Calculated values (PBEsol, the unnamed code) of the bulk modulus and minimum direct gap are listed for 12 crystals that contain cadmium.

| crystal | structure | bulk modulus (GPa) | minimum direct gap (eV) |
|---|---|---|---|
| SrCd2F6 | P-3m1 | 94 | 4.05 |
| Mg2ZnCdO4 | P4/mmm | 159 | 2.27 |
| Mg2Cd3S5 | I-4m2 | 60 | 1.77 |
| Mg2Zn2CdSe5 | I-4m2 | 55 | 1.36 |
| MgCd2HgS4 | I-42m | 60 | 1.12 |
| CdS | wurtzite | 61 | 1.09 |
| Mg2Zn3CdO6 | Cm | 127 | 1.09 |
| Be3CdSeS3 | R3m | 78 | 0.98 |
| ZnCdTe2 | Cm | 45 | 0.85 |
| Zn4CdTeSe4 | Imm2 | 59 | 0.66 |
| CdSe | wurtzite | 52 | 0.54 |
| Cd4HgSe5 | I-4 | 52 | 0.17 |

The bulk modulus is highest for Mg2ZnCdO4 (159 GPa) and lowest for ZnCdTe2 (45 GPa). Minimum direct gap and bulk modulus mostly rise together: a larger minimum direct gap usually means a higher bulk modulus. Counterexample: Mg2Zn2CdSe5 and Be3CdSeS3. Minimum direct gap: 1.36 eV and 0.98 eV. Bulk modulus: 55 GPa and 78 GPa. So Mg2Zn2CdSe5 has the larger minimum direct gap and yet the lower bulk modulus.